Density of states near the Fermi level, net spin moment per atom and degree of spin polarisation near the Fermi level across crystals that contain arsenic

For 8 crystals that contain arsenic, the table gives density of states near the Fermi level, net spin moment per atom and degree of spin polarisation near the Fermi level. Everything in it was computed with PBE in VASP. Structural relaxation was done separately, with PBEsol, before any of these values were calculated. The values for mean atomic mass follow from the formula alone and weren't calculated.

| crystal | structure | mean atomic mass (u) | DOS within 0.2 eV of the Fermi level (states/eV per atom) | net moment per atom (μB) | degree of spin polarisation (%) |
|---|---|---|---|---|---|
| KMnRuAs2 | I-4m2 | 68.99 | 0.473 | 0.471 | 48 |
| Mn2AlAs3 | P-6m2 | 60.27 | 0.656 | 0.978 | 18 |
| V3As2Se3 | P-62m | 67.45 | 0.671 | 0.435 | 44 |
| MnAs | NiAs type | 64.93 | 0.709 | 1.257 | 17 |
| RbFe2As2 | I4/mmm | 69.40 | 0.789 | 0.328 | 64 |
| KFe2As2 | I4/mmm | 60.13 | 0.806 | 0.309 | 64 |
| FeAs | NiAs type | 65.38 | 0.855 | 0.441 | 32 |
| Ni8AsC | P4/mmm | 55.65 | 1.352 | 0.156 | 38 |

Broadly, the crystals with a larger net spin moment per atom are the ones with a lower degree of spin polarisation near the Fermi level, though there are exceptions. KMnRuAs2 doesn't fit that tendency. Its net spin moment per atom is larger than that of Ni8AsC (0.471 μB against 0.156 μB), yet its degree of spin polarisation near the Fermi level is higher (48 % against 38 %). For the 3 crystals that contain manganese, the mean degree of spin polarisation near the Fermi level is 28 %. For all the others it is 48 %.